# Summary of surface energy and mean nearest-neighbour distance in films that contain nitrogen

The table lists the surface energy and mean nearest-neighbour distance of 16 films that contain nitrogen, calculated with PET-OMAD-S in UPET.

| crystal | crystal structure | film | surface energy (J/m²) | mean nearest-neighbour distance (Å) |
|---|---|---|---|---|
| TaNbN2(100) | Imm2 | 8.7 Å | 3.26 | 2.104 |
| CrMo3C2N2(11-20) | P-6m2 | 4.2 Å | 2.88 | 1.999 |
| ScN(110) | rock salt | 6.3 Å | 2.72 | 2.066 |
| NbN(11-20) | NiAs type | 4.4 Å | 2.49 | 2.033 |
| ScGaN2(11-20) | R-3m | 4.6 Å | 2.45 | 2.050 |
| Ge3N4(0001) | P6_3/m | 4.7 Å | 2.17 | 1.784 |
| Y2ScInN4(11-20) | R-3m | 6.8 Å | 2.01 | 2.151 |
| Y2ScAlN4(11-20) | R3m | 6.5 Å | 1.95 | 2.062 |
| GaN(110) | zinc blende | 8.0 Å | 1.88 | 1.903 |
| ZnGeN2(100) | Pna2_1 | 13.8 Å | 1.69 | 1.861 |
| Hf3TiC2N2(110) | P4mm | 4.5 Å | 1.62 | 2.114 |
| InAlN2(11-20) | R3m | 6.6 Å | 1.53 | 1.902 |
| HfN(001) | rock salt | 13.5 Å | 1.42 | 2.208 |
| Sc3Ga2N5(110) | I4/mmm | 8.8 Å | 1.08 | 2.124 |
| YInN2(110) | P4/mmm | 9.5 Å | 0.94 | 2.318 |
| CaN2(100) | I4/mmm | 9.0 Å | 0.63 | 1.604 |

Here the surface energy does not follow the mean nearest-neighbour distance in any obvious way. In this set, the mean nearest-neighbour distance is largest for YInN2(110) (2.318 Å) and smallest for CaN2(100) (1.604 Å).